6 crystals of space group P-4m2 with their effective hole mass, minimum direct gap, effective electron mass and lattice parameter a, calculated with r2SCAN+D3(BJ) in VASP.

| crystal | hole mass (mₑ) | minimum direct gap (eV) | electron mass (mₑ) | a (Å) |
|---|---|---|---|---|
| CdCl2 | 1.032 | 3.442 | 0.367 | 4.0842 |
| MgAg2F12 | 4.352 | 1.041 | 0.901 | 5.8496 |
| Al3GaSb2P2 | 0.245 | 1.070 | 0.399 | 4.1009 |
| AlInP2 | 0.286 | 2.140 | 0.347 | 3.9956 |
| Al2SbAs | 0.229 | 1.054 | 0.194 | 4.1742 |
| ZnHgSe2 | 0.105 | 0.389 | 0.044 | 4.1356 |

On the whole, the larger the effective hole mass, the larger the effective electron mass. An exception is CdCl2: its effective hole mass is larger than that of Al3GaSb2P2 (1.032 mₑ against 0.245 mₑ), yet its effective electron mass is smaller (0.367 mₑ against 0.399 mₑ).